## Films that contain titanium and their calculated work function and density of states near the Fermi level

We consider 11 films that contain titanium. Their work function and density of states near the Fermi level, given in the table, are results of BEEF-vdW calculations carried out in VASP 6.6.1. Before these calculations, the structures were relaxed with a different method, r2SCAN.

```
crystal             crystal structure    film  work function (eV)  DOS within 0.2 eV of the Fermi level (states/eV per atom)
TiTa4Mo5(110)                  P4/mmm   9.0 Å                4.78                                                       0.95
TiNb2Mo3(110)                  P4/mmm   9.0 Å                4.63                                                       1.08
Ti2CoNi2Si4(11-20)               P3m1   5.8 Å                4.55                                                       0.65
TiTa2Si2(100)                  P4/mbm  13.2 Å                4.49                                                       0.62
Ti3Sn(10-10)                 P6_3/mmc  10.1 Å                4.43                                                       1.51
Ti3In3Ir2(10-10)                P-62m  19.0 Å                4.29                                                       0.58
Ti5AlSb2(101)                  I4/mcm   4.6 Å                4.15                                                       1.50
TiMoC2(10-10)                    R-3m   3.5 Å                4.06                                                       0.64
TiTaCN(11-20)                     R3m   6.1 Å                4.05                                                       0.47
Ti2N(110)                      rutile   3.5 Å                3.83                                                       0.88
Ti6NO(10-11)                    P-31c   8.0 Å                3.41                                                       1.04
```

No clear tendency links the work function with the density of states near the Fermi level in this set of crystals. The highest density of states near the Fermi level in the table belongs to Ti3Sn(10-10) (1.51 states/eV per atom), the lowest to TiTaCN(11-20) (0.47 states/eV per atom).